We calculated the mean nearest-neighbour distance, band gap and density of 11 crystals of space group I-4m2 with WC, using GPAW 26.7.0, and collected the results in the table.

```
crystal     mean nearest-neighbour distance (Å)  band gap (eV)  density (g/cm³)
Al2BAsP2                                  2.231          0.579            3.101
Ga2BAsP2                                  2.231          0.309            4.413
AlGa2As3                                  2.461          0.770            4.708
In2BAsP2                                  2.331          0.000            5.023
ZnCd2SeS2                                 2.453          0.912            5.051
In3AsP2                                   2.562          0.208            5.088
AlGa2Sb3                                  2.652          0.393            5.117
Mg2HgTe2Se                                2.697          0.783            5.183
Ga3As2N                                   2.257          0.000            5.532
YGa3Pt                                    2.600          0.000            9.105
CeGa3Pt                                   2.628          0.000            9.735
```

There is a clear tendency in the table. Crystals whose mean nearest-neighbour distance is larger usually have a density that is higher. An exception is AlGa2As3: its mean nearest-neighbour distance is larger than that of Ga3As2N (2.461 Å against 2.257 Å), yet its density is lower (4.708 g/cm³ against 5.532 g/cm³). Likewise, AlGa2Sb3 has a larger mean nearest-neighbour distance than YGa3Pt (2.652 Å and 2.600 Å), while its density is lower (5.117 g/cm³ and 9.105 g/cm³). The density ranges from 3.101 g/cm³ for Al2BAsP2 up to 9.735 g/cm³ for CeGa3Pt.